# Table of density of states near the Fermi level, surface energy and work function for films that contain tungsten

Using Quantum ESPRESSO at the PBEsol level, we calculated the density of states near the Fermi level, surface energy and work function of 8 films that contain tungsten. The results are tabulated below.

| crystal | crystal structure | film | DOS within 0.2 eV of the Fermi level (states/eV per atom) | surface energy (J/m²) | work function (eV) |
|---|---|---|---|---|---|
| WSnO4(100) | Cmmm | 10.2 Å | 0.40 | 1.1 | 5.15 |
| TaWGe4(100) | Cmmm | 9.4 Å | 0.64 | 2.0 | 4.31 |
| TaNbW2Si8(010) | Cmm2 | 12.0 Å | 0.46 | 2.4 | 4.35 |
| TaWN2(11-20) | P-6m2 | 7.2 Å | 0.44 | 2.5 | 4.59 |
| WSiGe(100) | I4mm | 11.4 Å | 0.52 | 2.6 | 4.94 |
| Co2W2BAs(100) | Pmn2_1 | 6.8 Å | 0.93 | 2.8 | 4.82 |
| NbW4(010) | Fmmm | 4.5 Å | 1.11 | 3.3 | 4.67 |
| V2W3(110) | C2/m | 8.2 Å | 0.93 | 3.6 | 4.51 |

- The highest density of states near the Fermi level in the table belongs to NbW4(010), at 1.11 states/eV per atom, and the lowest to WSnO4(100), at 0.40 states/eV per atom.
- The surface energy and the density of states near the Fermi level broadly move together: crystals with a higher surface energy mostly show a higher density of states near the Fermi level.
- Compare TaWN2(11-20) with TaWGe4(100): the former has the higher surface energy, at 2.5 J/m² against 2.0 J/m², but its density of states near the Fermi level of 0.44 states/eV per atom is lower than the 0.64 states/eV per atom of TaWGe4(100).
- Averaged over the 3 crystals that contain tantalum, the density of states near the Fermi level is 0.51 states/eV per atom. The remaining crystals average 0.78 states/eV per atom.